A table of energy above the bulk, mean nearest-neighbour distance and layer spacing for sheets that contain tellurium

The table lists the energy above the bulk, mean nearest-neighbour distance and layer spacing of 9 sheets that contain tellurium, which I calculated with SevenNet-0+D3(BJ) in SevenNet.

| crystal | form | energy above the bulk (J/m²) | mean nearest-neighbour distance (Å) | layer spacing (Å) |
|---|---|---|---|---|
| BiSb3Te6 | 2 layers | 0.4 | 3.03 | 10.116 |
| GaInTeSe | 3 layers | 0.5 | 2.63 | 8.388 |
| Sb4Te3Se3 | 2 layers | 0.5 | 2.88 | 9.668 |
| Bi3SbTe6 | 2 layers | 0.4 | 3.06 | 10.171 |
| InBiTe3 | 2 layers | 0.5 | 3.00 | 9.932 |
| GaInTe2 | 3 layers | 0.3 | 2.70 | 8.516 |
| Ga5InTe6 | 2 layers | 0.3 | 2.58 | 7.652 |
| BiTeCl | 2 layers | 0.3 | 2.99 | 6.361 |
| Bi2Te3 | 2 layers | 0.4 | 3.09 | 10.181 |

Bi2Te3 has the largest mean nearest-neighbour distance in the table (3.09 Å), and Ga5InTe6 has the smallest mean nearest-neighbour distance (2.58 Å). In general, where the layer spacing is larger, the mean nearest-neighbour distance tends to be larger too. One exception is GaInTeSe: its layer spacing is larger than that of BiTeCl (8.388 Å against 6.361 Å), yet its mean nearest-neighbour distance is smaller (2.63 Å against 2.99 Å).